I calculated the elastic constant C12, elastic constant C13 and mean nearest-neighbour distance for 12 crystals of three elements with SevenNet-l3i5, using SevenNet, and put the results in the table below.

<table>
<tr><th>crystal</th><th>C12 (GPa)</th><th>C13 (GPa)</th><th>mean nearest-neighbour distance (Å)</th></tr>
<tr><td>HfV2C3 (P-3m1)</td><td>193</td><td>191.47</td><td>2.138</td></tr>
<tr><td>TaAl2Ni (I4/mmm)</td><td>174</td><td>94.49</td><td>2.718</td></tr>
<tr><td>Zn2Si2C3 (R3m)</td><td>173</td><td>117.35</td><td>1.919</td></tr>
<tr><td>CoSnO3 (R32)</td><td>130</td><td>105.74</td><td>2.073</td></tr>
<tr><td>GaInN2 (P3m1)</td><td>105</td><td>81.68</td><td>2.018</td></tr>
<tr><td>Al3NiAg (P3m1)</td><td>95</td><td>82.21</td><td>2.502</td></tr>
<tr><td>TiBiO3 (R3m)</td><td>80</td><td>55.30</td><td>2.016</td></tr>
<tr><td>La2In8Co (P4/mmm)</td><td>46</td><td>44.10</td><td>3.076</td></tr>
<tr><td>YAgSe2 (P3m1)</td><td>40</td><td>32.54</td><td>2.740</td></tr>
<tr><td>Eu2TeS (P4/mmm)</td><td>32</td><td>10.21</td><td>3.135</td></tr>
<tr><td>AlGa2Sb3 (I-4m2)</td><td>15</td><td>23.21</td><td>2.680</td></tr>
<tr><td>BaCaAs (I4/mmm)</td><td>4</td><td>18.02</td><td>3.088</td></tr>
</table>

Crystals with a higher elastic constant C13 mostly have a smaller mean nearest-neighbour distance, though not in every case. A case that breaks the pattern is HfV2C3. Its elastic constant C13 is higher than that of TiBiO3 (191.47 GPa vs. 55.30 GPa), and still its mean nearest-neighbour distance is larger, 2.138 Å against 2.016 Å for TiBiO3. The largest mean nearest-neighbour distance here belongs to Eu2TeS, at 3.135 Å. The smallest mean nearest-neighbour distance belongs to Zn2Si2C3, at 1.919 Å.